Using the unnamed code at the r2SCAN+D3(BJ)-ATM level, the change in volume per atom, distance to the site's neighbours and maximum gap near the Fermi level were computed for 6 molybdenum-doped crystals, and the table below reports them.

```
crystal  crystal structure                      defect  change in volume (%)  mean distance to neighbours (Å)  max. gap near the Fermi level (eV)
Ge                 diamond  Mo-doped, cell of 54 atoms                  0.38                            2.486                                0.37
ZnWO4                 P2/c  Mo-doped, cell of 24 atoms                 -0.15                            1.946                                2.95
VCu3S4               P-43m  Mo-doped, cell of 32 atoms                  0.94                            2.278                                1.02
HfW2O8               P-3m1  Mo-doped, cell of 33 atoms                 -0.10                            1.764                                4.11
Mg2TaN3               C2/m  Mo-doped, cell of 36 atoms                  0.06                            2.113                                1.01
SrTiO3              I4/mcm  Mo-doped, cell of 40 atoms                  0.83                            1.979                                1.70
```

Across the table, crystals with a larger maximum gap near the Fermi level mostly have a smaller distance to the site's neighbours, although the link is not strict. The comparison between Mo-doped VCu3S4 and Mo-doped Mg2TaN3 departs from this pattern, since Mo-doped VCu3S4 has the larger maximum gap near the Fermi level, 1.02 eV against 1.01 eV, while its distance to the site's neighbours is larger, 2.278 Å against 2.113 Å. Of the crystals in the table, Mo-doped HfW2O8 has the largest maximum gap near the Fermi level, at 4.11 eV, and Mo-doped Ge the smallest maximum gap near the Fermi level, at 0.37 eV.